# Comparing transverse speed of sound, elastic constant C13, mean nearest-neighbour distance and longitudinal speed of sound in crystals of three elements

The table below lists the transverse speed of sound, elastic constant C13, mean nearest-neighbour distance and longitudinal speed of sound of 7 crystals of three elements. All values were calculated with PBEsol in VASP.

```
crystal	transverse speed of sound (km/s)	C13 (GPa)	mean nearest-neighbour distance (Å)	longitudinal speed of sound (km/s)
HfW2C3 (P-3m1)	3.6	255	2.194	6.327
NbCu2Pt (P4/mmm)	1.4	167	2.651	4.310
Sn4Te3Se (P4/mmm)	2.1	5	3.061	3.693
CdHgS2 (R3m)	1.6	44	2.534	3.649
Cd2HgSe3 (P3m1)	1.5	37	2.643	3.337
LiAgCl2 (R3m)	1.2	25	2.398	3.171
BaAl2Te4 (I422)	1.8	16	2.769	3.099
```

There is a tendency in the table: where the elastic constant C13 is higher, the mean nearest-neighbour distance is usually smaller. It is a tendency, not a strict law, so some crystals may not follow it. We can see an exception when we compare NbCu2Pt with LiAgCl2. NbCu2Pt has the higher elastic constant C13 (167 GPa against 25 GPa), and yet its mean nearest-neighbour distance of 2.651 Å is larger than the 2.398 Å of LiAgCl2. The crystal with the largest mean nearest-neighbour distance is Sn4Te3Se (3.061 Å), and the one with the smallest mean nearest-neighbour distance is HfW2C3 (2.194 Å).